We calculated the band gap and surface energy of 11 films with (110) faces with r2SCAN in VASP 6.6.1. The table collects the results.

| crystal | crystal structure | film | band gap (eV) | surface energy (J/m²) |
|---|---|---|---|---|
| ThGeO4(110) | I4_1/amd | 12.8 Å | 4.2 | 1.19 |
| TiNb2Mo3(110) | P4/mmm | 4.5 Å | 0.0 | 2.59 |
| KCl(110) | CsCl type | 15.9 Å | 5.1 | 0.24 |
| SrCaPCl(110) | P4/mmm | 15.2 Å | 0.9 | 0.34 |
| ZrTi2CN2(110) | I4/mmm | 6.6 Å | 0.0 | 1.25 |
| InAgS2(110) | I-42d | 6.3 Å | 1.9 | 0.45 |
| CaSe(110) | rock salt | 10.4 Å | 2.1 | 0.91 |
| ZnTe(110) | zinc blende | 8.6 Å | 2.3 | 0.32 |
| WB(110) | I4_1/amd | 4.4 Å | 0.0 | 2.47 |
| LiInO2(110) | I4_1/amd | 6.1 Å | 2.1 | 1.58 |
| Ta2W2Mo3(110) | C2/m | 13.1 Å | 0.0 | 3.44 |

- Of all entries, Ta2W2Mo3(110) has the highest surface energy and KCl(110) the lowest surface energy, with 3.44 J/m² and 0.24 J/m².
- The crystals with a higher surface energy mostly have a smaller band gap.
- Against this tendency, ThGeO4(110) has a higher surface energy than SrCaPCl(110) (1.19 J/m² and 0.34 J/m²) and still a larger band gap (4.2 eV and 0.9 eV).